### Density and volume per atom of crystals of space group C2/m that contain sulfur

What follows are the calculated density and volume per atom of 12 crystals of space group C2/m that contain sulfur. The method was MACE-MPA-0, and the program was MACE 0.3.16. The calculations did not produce the mean atomic mass. It follows from the formula of each crystal.

| crystal | density (g/cm³) | volume per atom (Å³) | mean atomic mass (u) |
|---|---|---|---|
| Mg3Zn2S5 | 3.5 | 17.24 | 36 |
| Mg3CdS4 | 3.5 | 18.59 | 39 |
| MnGeS2 | 4.2 | 18.97 | 48 |
| GaAuS2 | 7.2 | 19.09 | 83 |
| AlInS3 | 3.7 | 21.49 | 48 |
| Ge5Se3S2 | 5.1 | 21.72 | 66 |
| LiPS3 | 2.0 | 22.14 | 27 |
| HfTiSn2S8 | 4.3 | 22.96 | 60 |
| Ge4Te2SeS | 5.7 | 24.11 | 82 |
| ZnTl2SnS4 | 6.2 | 24.22 | 90 |
| Sn5Se3S2 | 5.6 | 26.68 | 89 |
| Pb5Se3S2 | 7.6 | 29.04 | 134 |

There is a clear tendency here. The mean atomic mass is usually higher when the volume per atom is larger. LiPS3 and MnGeS2 break the pattern. The volume per atom of LiPS3, 22.14 Å³, is larger than the 18.97 Å³ of MnGeS2. Even so, its mean atomic mass is lower: 27 u against 48 u. HfTiSn2S8 and GaAuS2 likewise do not fit. The volume per atom of HfTiSn2S8 (22.96 Å³) is larger than that of GaAuS2 (19.09 Å³). The mean atomic mass of HfTiSn2S8 (60 u) is nevertheless lower than that of GaAuS2 (83 u). In Ge5Se3S2 21.72 Å³, Sn5Se3S2 26.68 Å³, Pb5Se3S2 29.04 Å³, a single element moves down its group. The volume per atom climbs steadily along the way.